# Crystals of space group I-4 that contain selenium: density, band gap and mean nearest-neighbour distance

For 15 crystals of space group I-4 that contain selenium, the density, band gap and mean nearest-neighbour distance were calculated with PBE in GPAW 26.7.0 and collected in the table below. Unlike the other columns, the mean atomic mass was derived from the formula rather than calculated.

\begin{tabular}{lrrrr}
\hline
crystal & density (g/cm³) & band gap (eV) & mean nearest-neighbour distance (Å) & mean atomic mass (u) \\
\hline
GaCuBSe4 & 5.18 & 0.0 & 2.19 & 65.7 \\
CaGa2Se4 & 4.22 & 2.2 & 2.52 & 70.8 \\
ZnGa2Se4 & 4.92 & 1.4 & 2.47 & 74.4 \\
Ga2CuAgSe4 & 5.35 & 0.0 & 2.48 & 78.3 \\
Cu2ZnSnSe4 & 5.43 & 0.0 & 2.47 & 78.4 \\
GaInCu2Se4 & 5.40 & 0.0 & 2.47 & 78.4 \\
TiSnSe4 & 4.22 & 0.5 & 2.44 & 80.4 \\
LiIn2AgSe4 & 4.90 & 0.8 & 2.61 & 82.5 \\
Cu2SiPbSe4 & 5.55 & 0.7 & 2.45 & 84.8 \\
In2CuAgSe4 & 5.50 & 0.0 & 2.53 & 89.6 \\
Cu2GePbSe4 & 5.73 & 0.0 & 2.52 & 90.4 \\
In2CdSe4 & 5.18 & 1.0 & 2.64 & 94.0 \\
Cu2SnPbSe4 & 5.78 & 0.0 & 2.55 & 96.1 \\
In2HgSe4 & 5.83 & 0.6 & 2.65 & 106.6 \\
MgHg4Te4Se & 6.72 & 0.0 & 2.78 & 141.6 \\
\hline
\end{tabular}

The series Cu2SiPbSe4 5.55 g/cm³, Cu2GePbSe4 5.73 g/cm³, Cu2SnPbSe4 5.78 g/cm³ showed the density increasing steadily as one element moved down its group. The table showed a tendency for crystals of higher mean atomic mass to have a higher density. Not every crystal followed this tendency. TiSnSe4, with a mean atomic mass of 80.4 u, had a higher mean atomic mass than GaCuBSe4 (65.7 u), yet its density of 4.22 g/cm³ was lower than the 5.18 g/cm³ of GaCuBSe4. Although its atoms were heavier, TiSnSe4 was less dense than GaCuBSe4, because its volume per atom was larger: 31.7 Å³ against 21.1 Å³. LiIn2AgSe4 and Ga2CuAgSe4 likewise did not follow the tendency: with 82.5 u against 78.3 u, LiIn2AgSe4 had the higher mean atomic mass, while its density was lower, at 4.90 g/cm³ against 5.35 g/cm³ for Ga2CuAgSe4. LiIn2AgSe4 was the less dense of the two even though its atoms were heavier than those of Ga2CuAgSe4. The reason was that they took up more room, with a volume per atom of 28.0 Å³ against 24.3 Å³.